**Table of lattice parameter a, Fermi velocity and density of states near the Fermi level for crystals of the CsCl type**

This table collects calculated values of lattice parameter a, Fermi velocity and density of states near the Fermi level for 12 crystals of the CsCl type. The calculations used AM05 as implemented in Quantum ESPRESSO. No calculation enters the mean atomic mass. It is derived from the formula of each crystal.

| crystal | a (Å) | mean Fermi velocity (×10⁵ m/s) | mean atomic mass (u) | DOS within 0.2 eV of the Fermi level (states/eV per atom) |
|---|---|---|---|---|
| ZnAu | 3.12 | 14.563 | 131.18 | 0.237 |
| MgTl | 3.62 | 13.026 | 114.34 | 0.382 |
| LiPt | 2.90 | 10.561 | 101.01 | 0.335 |
| LiAg | 3.11 | 10.167 | 57.41 | 0.295 |
| AlNi | 2.86 | 7.053 | 42.84 | 0.410 |
| AlRh | 2.97 | 5.787 | 64.95 | 0.262 |
| AlRu | 2.97 | 5.696 | 64.03 | 0.774 |
| TiRh | 3.07 | 3.564 | 75.39 | 1.355 |
| FeCo | 2.79 | 3.460 | 57.39 | 0.689 |
| NbRu | 3.14 | 3.454 | 96.99 | 1.530 |
| TiCo | 2.93 | 3.122 | 53.40 | 1.295 |
| YZn | 3.52 | 2.970 | 77.14 | 1.129 |

On the whole, the crystals with the higher density of states near the Fermi level are those with the lower Fermi velocity. Compare MgTl with AlRh. The density of states near the Fermi level is 0.382 states/eV per atom for MgTl and 0.262 states/eV per atom for AlRh. The Fermi velocity, however, is 13.026 ×10⁵ m/s for MgTl and 5.787 ×10⁵ m/s for AlRh, so it is higher for MgTl. A further exception appears when TiRh is compared with YZn. Here TiRh shows the higher density of states near the Fermi level (1.355 states/eV per atom against 1.129 states/eV per atom). Yet its Fermi velocity of 3.564 ×10⁵ m/s is higher than the 2.970 ×10⁵ m/s found for YZn. The density of states near the Fermi level is highest for NbRu (1.530 states/eV per atom). It is lowest for ZnAu (0.237 states/eV per atom).